# Computed maximum gap near the Fermi level and distance to the site's neighbours of selected point defects in crystals that contain germanium

This table collects calculated maximum gap near the Fermi level and distance to the site's neighbours for 10 point defects in crystals that contain germanium. All values come from PBEsol calculations carried out in GPAW.

| crystal | crystal structure | defect | max. gap near the Fermi level (eV) | mean distance to neighbours (Å) |
|---|---|---|---|---|
| Si3Ge3N8 | P-6 | 12.5% O | 2.16 | 1.9381 |
| GeSnO4 | P-42_1m | Al-doped, cell of 24 atoms | 1.55 | 1.9385 |
| Ge2SiN4 | Pm | Sb-doped, cell of 28 atoms | 1.46 | 2.0344 |
| GeO2 | rutile | 6.25% F | 0.89 | 2.0770 |
| Si5Ge | Imm2 | 10% As | 0.37 | 2.4320 |
| Si5Ge2SnC4 | R3 | Sb-doped, cell of 24 atoms | 0.22 | 2.4891 |
| SiGe | C2/m | 16.7% Sb | 0.43 | 2.6009 |
| Si3Ge3As2P4 | – | Sn-doped, sheet, cell of 36 atoms | 0.76 | 2.7104 |
| GeSb2Te4 | – | 25% Si, sheet | 0.34 | 2.8548 |
| GeTe | – | 5.56% Ga, sheet | 0.43 | 2.9416 |

At one end of the range stands GeTe with 5.56% Ga, with a distance to the site's neighbours of 2.9416 Å. At the other stands Si3Ge3N8 with 12.5% O, with 1.9381 Å. There is a general tendency for the distance to the site's neighbours to be smaller in crystals with a larger maximum gap near the Fermi level. The tendency does not hold for GeTe with 5.56% Ga and Sb-doped Si5Ge2SnC4. With a maximum gap near the Fermi level of 0.43 eV, GeTe with 5.56% Ga exceeds Sb-doped Si5Ge2SnC4 (0.22 eV), while its distance to the site's neighbours of 2.9416 Å is larger than the 2.4891 Å of Sb-doped Si5Ge2SnC4. Sn-doped Si3Ge3As2P4 and Si5Ge with 10% As also depart from the tendency: Sn-doped Si3Ge3As2P4 has the larger maximum gap near the Fermi level (0.76 eV against 0.37 eV), yet its distance to the site's neighbours of 2.7104 Å is larger than the 2.4320 Å of Si5Ge with 10% As.